## Minimum direct gaps of crystals that contain mercury

To get a feel for how such data can be read, we start from a table of 9 crystals that contain mercury. Their minimum direct gaps were calculated with PBEsol in GPAW 26.7.0 with local orbitals. Before these calculations, the crystal structures had already been relaxed with a different method, r2SCAN. We should keep in mind that the mean atomic mass is fixed by the formula and is therefore not a calculated result.

| crystal | structure | mean atomic mass (u) | minimum direct gap (eV) |
|---|---|---|---|
| In2HgTe4 | I-4 | 134.38 | 0.54 |
| MgHgSe2 | R3m | 95.71 | 0.18 |
| TiCu2HgS4 | I-42m | 62.97 | 0.43 |
| MgZnHgS3 | P3m1 | 64.41 | 0.75 |
| ZnHgS2 | Cm | 82.52 | 0.41 |
| Al2HgTe4 | I-4 | 109.28 | 1.17 |
| HgPbS2 | P3m1 | 117.98 | 0.80 |
| MgZnHgTe3 | Imm2 | 112.18 | 0.62 |
| ZnBeHgS3 | P3m1 | 61.86 | 0.81 |

Reading down the column, we find that the minimum direct gap is largest for Al2HgTe4, at 1.17 eV, and smallest for MgHgSe2, at 0.18 eV. Sorting the table by mean atomic mass leaves the values of minimum direct gap in no recognisable order, so the two appear unrelated in this set.